**Computed values of elastic constant C33, maximum zone-centre phonon frequency without LO shift and minimum optical phonon frequency for crystals of space group P3m1**

Listed below are 16 crystals of space group P3m1 with their elastic constant C33, maximum zone-centre phonon frequency without LO shift and minimum optical phonon frequency. The values were calculated in UPET at the PET-MAD-S 1.6 level. The mean atomic mass was obtained from the formula of each crystal, not from the calculations.

\begin{tabular}{lrrrr}
\hline
crystal & mean atomic mass (u) & C33 (GPa) & max. phonon at Γ, no LO shift (cm⁻¹) & min. optical phonon at Γ (cm⁻¹) \\
\hline
TaV2Si3C6 & 37 & 410 & 860 & 77 \\
Al5BP2N4 & 22 & 345 & 834 & 86 \\
Nb4CN3 & 53 & 325 & 655 & 62 \\
Al2GaBAs4 & 54 & 192 & 619 & 62 \\
ScAl2BAs4 & 51 & 173 & 600 & 11 \\
BeHgS2 & 68 & 183 & 599 & 59 \\
Ti3Al2RuN2 & 41 & 305 & 596 & 82 \\
BeCd3SeS3 & 65 & 128 & 546 & 31 \\
MgBeCd2Te4 & 96 & 82 & 462 & 25 \\
MgCd7Se2S6 & 73 & 88 & 369 & 19 \\
MgZnPbS3 & 66 & 141 & 314 & 61 \\
SiGe3Pb2 & 110 & 96 & 313 & 29 \\
MgZn2AsP & 52 & 126 & 263 & 84 \\
AuPd2SnSb & 130 & 180 & 196 & 40 \\
CuAg2Sn & 99 & 128 & 192 & 49 \\
Cd4Hg2Te3Se3 & 123 & 72 & 186 & 16 \\
\hline
\end{tabular}

The minimum optical phonon frequency ranged from 11 cm⁻¹ for ScAl2BAs4 to 86 cm⁻¹ for Al5BP2N4. Crystals with a higher minimum optical phonon frequency mostly had a higher elastic constant C33 as well. MgZn2AsP and BeHgS2 went against this. With a minimum optical phonon frequency of 84 cm⁻¹, MgZn2AsP exceeded BeHgS2, at 59 cm⁻¹, yet the elastic constant C33 of MgZn2AsP was 126 GPa and thus lower than the 183 GPa of BeHgS2. In the comparison of SiGe3Pb2 with ScAl2BAs4, the tendency was broken as well. The minimum optical phonon frequency of SiGe3Pb2 was higher than that of ScAl2BAs4 (29 cm⁻¹ against 11 cm⁻¹), but its elastic constant C33 was lower (96 GPa against 173 GPa). The 4 crystals that contain cadmium had a mean minimum optical phonon frequency of 23 cm⁻¹, the others one of 58 cm⁻¹. Calculations of this kind did not show whether all of these crystals can be made, and some of them exist only on paper.